# Table of densities of states near the Fermi level for crystals that contain carbon

Here we look at 15 crystals that contain carbon. Their densities of states near the Fermi level were calculated in VASP with rSCAN, and the table below shows the results. All calculations start from structures that were relaxed with PBE in a previous step. The column with the mean atomic mass is derived from the formula and does not come from the calculations.

```
crystal           mean atomic mass (u)  DOS within 0.2 eV of the Fermi level (states/eV per atom)
SiC (rock salt)                   20.0                                                      0.121
Si3C (R3m)                        24.1                                                      0.164
TiC (P6_3mc)                      29.9                                                      0.104
Ti4C3N (R-3m)                     30.2                                                      0.195
NbSi2C3 (Imm2)                    30.9                                                      0.408
HfSi2C3 (Imm2)                    45.1                                                      0.311
TaSi2C3 (Imm2)                    45.5                                                      0.347
WSi2C3 (Imm2)                     46.0                                                      0.410
NbMoCN (P3m1)                     53.7                                                      0.162
MgNbOs2C4 (P4mm)                  68.2                                                      0.293
ZrHfC2 (R-3m)                     73.4                                                      0.128
Hf2NbMoC4 (Cmm2)                  74.2                                                      0.671
Hf3BC2 (I4/mmm)                   95.1                                                      0.256
HfC (P6_3/mmc)                    95.3                                                      0.075
HfTaC2 (R-3m)                     95.9                                                      0.274
```

Of all the crystals here, Hf2NbMoC4 has the highest density of states near the Fermi level (0.671 states/eV per atom), while HfC has the lowest (0.075 states/eV per atom). The mean atomic mass and the density of states near the Fermi level do not appear to be related in any clear way for these crystals.